### Films that contain tellurium: calculated ionisation energy, minimum direct gap and electron affinity

The table below lists the ionisation energy, minimum direct gap and electron affinity of 12 films that contain tellurium, as calculated with r2SCAN in VASP 6.6.1. Structural relaxation was carried out earlier with PBEsol, and the relaxed structures served as input for these calculations.

| crystal | crystal structure | film | ionisation energy (eV) | minimum direct gap (eV) | electron affinity (eV) |
|---|---|---|---|---|---|
| MgTe(11-20) | wurtzite | 6.8 Å | 6.051 | 3.29 | 2.848 |
| Mg3TeSeS(11-20) | P3m1 | 4.2 Å | 6.426 | 3.66 | 2.885 |
| Zn3TeS2(10-10) | – | 10 Å, Te at the surface | 4.522 | 1.29 | 3.227 |
| Zn2Cd2TeS3(11-20) | – | 8 Å, Te at the surface | 6.090 | 2.67 | 3.423 |
| Zn6Te5Se(100) | C2 | 19.1 Å | 5.439 | 2.00 | 3.437 |
| PbTe(001) | rock salt | 16.1 Å | 4.643 | 1.08 | 3.566 |
| Cd5Te4Se(010) | R3m | 6.8 Å | 5.520 | 1.90 | 3.619 |
| Sn2Sb2Te4Se(010) | Cm | 6.1 Å | 4.271 | 0.58 | 3.690 |
| GeSnTeSe(010) | R3m | 8.4 Å | 4.758 | 0.86 | 4.013 |
| LiSbTe2(100) | P-42_1m | 14.6 Å | 4.977 | 0.88 | 4.323 |
| CdHg2Te2S(010) | – | 14 Å, S at the surface | 5.445 | 0.42 | 5.021 |
| TeS2(10-11) | – | 10 Å, S at the surface | 5.548 | 0.65 | 5.093 |

Among all entries, TeS2(10-11) shows the largest electron affinity and MgTe(11-20) the smallest electron affinity, with values of 5.093 eV and 2.848 eV respectively. As a broad tendency, the crystals with a larger minimum direct gap are the ones with a smaller electron affinity, though not in every case. One exception is Zn6Te5Se(100) compared with Zn3TeS2(10-10). Although the minimum direct gap of Zn6Te5Se(100) is larger, at 2.00 eV against 1.29 eV, its electron affinity of 3.437 eV is larger than the 3.227 eV of Zn3TeS2(10-10). The comparison of LiSbTe2(100) with Sn2Sb2Te4Se(010) gives another exception. Although the minimum direct gap of LiSbTe2(100) is larger at 0.88 eV, against 0.58 eV for Sn2Sb2Te4Se(010), its electron affinity of 4.323 eV is larger than the 3.690 eV found for Sn2Sb2Te4Se(010).